The ionisation energy, band gap and electron affinity of selected sheets that contain antimony, as calculated

Each row of the table corresponds to one of 7 sheets that contain antimony and gives its ionisation energy, band gap and electron affinity. The values were calculated with r2SCAN+D3(BJ) using GPAW 26.7.0.

| crystal | form | ionisation energy (eV) | band gap (eV) | electron affinity (eV) |
|---|---|---|---|---|
| BiSb3Te6 | 2 layers | 4.943 | 0.675 | 4.3 |
| Bi2Sb2Te5Se | 2 layers | 5.109 | 0.630 | 4.5 |
| Sb2Te2Se | single layer | 5.205 | 0.860 | 4.3 |
| Sb6Te7Se2 | single layer | 5.216 | 0.916 | 4.3 |
| Sb2TeSe2 | turned 180°, Se over Te | 5.356 | 0.770 | 4.6 |
| Sb2S3 | 2 layers | 5.617 | 1.555 | 4.1 |
| SbAsO4 | single layer | 6.975 | 4.315 | 2.7 |

The ionisation energies and band gaps in the table broadly rise together, so that a crystal with a higher ionisation energy usually also has a larger band gap. Set against BiSb3Te6, Bi2Sb2Te5Se breaks the pattern: with 5.109 eV its ionisation energy is higher than the 4.943 eV of BiSb3Te6, but with 0.630 eV its band gap is smaller than the 0.675 eV of BiSb3Te6. The ionisation energy is highest for SbAsO4, with 6.975 eV, and lowest for BiSb3Te6, with 4.943 eV.